Survey of minimum optical phonon frequency, Poisson's ratio, mean nearest-neighbour distance and shear modulus across crystals of two elements

This table gives the minimum optical phonon frequency, Poisson's ratio, mean nearest-neighbour distance and shear modulus of 10 crystals of two elements. The values are results of calculations with PET-OMat-S in UPET 0.3.1.

```
crystal             min. optical phonon at Γ (cm⁻¹)  Poisson's ratio  mean nearest-neighbour distance (Å)  shear modulus (GPa)
MnCo3 (Cu3Au type)                            223.5             0.05                                2.445               144.34
NiGe2 (fluorite)                              172.9             0.40                                2.479                24.22
AlCu3 (Fm-3m)                                 155.0             0.36                                2.525                40.28
Al7Ni (P-6m2)                                  21.3             0.44                                2.693                10.60
PtW (P4/nmm)                                   50.4             0.35                                2.739                85.36
Pt3W4 (I4mm)                                   34.6             0.39                                2.747                63.33
Ni2Bi3 (P-3m1)                                 55.6             0.43                                2.751                 9.46
Ta8Cr (I4/mmm)                                 69.6             0.40                                2.787                39.67
Zr3Mn (P4/mmm)                                 75.8             0.42                                2.860                17.95
AgSn3 (I4/mmm)                                 35.1             0.46                                3.267                 5.12
```

The shear modulus reaches its maximum for MnCo3 and its minimum for AgSn3. The two values are 144.34 GPa and 5.12 GPa. An inverse trend is visible. Crystals with a higher shear modulus mostly show a lower Poisson's ratio. Al7Ni is an exception. Its shear modulus is higher than that of Ni2Bi3 (10.60 GPa against 9.46 GPa). Yet its Poisson's ratio, 0.44, is higher than that of Ni2Bi3, 0.43. The mean shear modulus is 14.76 GPa among the 3 crystals that contain nickel. It is 56.58 GPa among all other entries.